Mean nearest-neighbour distance and density computed for crystals that contain tin

This table contains calculated values of the mean nearest-neighbour distance and density for 13 crystals that contain tin. The calculations were made with SevenNet-0 in SevenNet. Unlike the other values, the mean atomic mass is obtained from the formula alone.

```
crystal,mean nearest-neighbour distance (Å),mean atomic mass (u),density (g/cm³)
CuAgSn (I4/mmm),2.756,97,8.459
NiCuSn2 (Pnnm),2.602,90,8.130
RbSnBr3 (cubic perovskite),3.170,89,3.671
MgZnSn2As4 (I-4),2.564,78,4.734
ZnSnP2 (I-42d),2.441,62,4.385
Co3SnC (Pm-3m),2.080,62,9.005
InAgSn2O6 (I-42m),2.143,56,7.177
FeCu2SnS4 (I-42m),2.322,54,4.463
SrSnO3 (Imma),2.172,51,6.125
MgSnO2 (P3m1),2.073,44,4.641
MgSnO2 (R-3m),2.235,44,5.936
Ti3SnS8 (P-4m2),2.427,43,3.774
Si3SnO8 (C2/m),1.816,28,5.050
```

Where the mean atomic mass is higher, the mean nearest-neighbour distance is usually larger too. An exception is Co3SnC: its mean atomic mass is higher than that of Ti3SnS8 (62 u against 43 u), yet its mean nearest-neighbour distance is smaller (2.080 Å against 2.427 Å). The largest mean nearest-neighbour distance in the table is found for RbSnBr3 (3.170 Å), the smallest for Si3SnO8 (1.816 Å).